### Calculated electron affinity and ionisation energy of films with (11-20) faces

Each row holds one of 9 films with (11-20) faces, together with its electron affinity and ionisation energy. The values come from rSCAN calculations run in GPAW. The geometries come from an earlier relaxation with r2SCAN.

```
crystal          crystal structure             film  electron affinity (eV)  ionisation energy (eV)
HfSe(11-20)                WC type            7.0 Å                    3.54                   3.667
SrGaSiH(11-20)                P3m1            6.3 Å                    3.95                   4.032
Al2PN(11-20)                  P3m1            8.6 Å                    3.76                   5.282
In2AsP(11-20)                  R3m            4.2 Å                    3.58                   5.524
ZnHgTeSe(11-20)                R3m            6.5 Å                    4.27                   5.600
Si2GeSn(11-20)                P3m1  4.1 Å, H-capped                    2.92                   5.684
AlAs(11-20)               wurtzite           10.0 Å                    3.80                   5.767
GaAlP2(11-20)                 P3m1            3.8 Å                    3.78                   6.166
NaBiF4(11-20)                 R-3m            8.0 Å                    1.91                   6.705
```

Sorting the entries by electron affinity does not put them in any recognisable order of ionisation energy. The largest electron affinity in the table belongs to ZnHgTeSe(11-20), at 4.27 eV, and the smallest to NaBiF4(11-20), at 1.91 eV.